### Calculated band gap and formation energy for crystals of space group P-3m1 that contain oxygen

Below you find the band gap and formation energy of 16 crystals of space group P-3m1 that contain oxygen. None of these values were measured. They were calculated with PBEsol in VASP. The column with the mean atomic mass needs no calculation. You can get it from the formula alone.

```
crystal	band gap (eV)	formation energy (eV/atom)	mean atomic mass (u)
FeNi2O3	0.00	-0.6547	37
ScTlCu2O4	0.00	-1.5033	55
LaScMn2O6	0.00	-2.5775	39
Na2PdGeO4	0.00	-0.8961	36
Mg3SeO2	0.00	-1.9873	31
Ti4In2NO	0.00	-1.3326	56
Sr3HfNb2O9	0.00	-3.1228	51
Sr2MnGeO6	1.29	-2.2930	40
ScGa3O6	2.38	-2.3392	35
Na2NiGeO4	0.00	-1.0034	30
Ba2SrNb3O9	0.00	-2.9751	52
Na2PtGeO4	0.00	-0.8686	47
ZnCd2O3	0.00	-1.1466	56
Ba3ZrNb2O9	0.00	-3.1082	56
Ca3Sc2HfO9	0.00	-2.9570	36
LuGa2BiO6	1.65	-2.2076	62
```

We looked for a connection between the mean atomic mass and the formation energy. In this table, none is clearly visible. The formation energy is highest for FeNi2O3. Its value is -0.6547 eV/atom. The formation energy is lowest for Sr3HfNb2O9. Its value is -3.1228 eV/atom.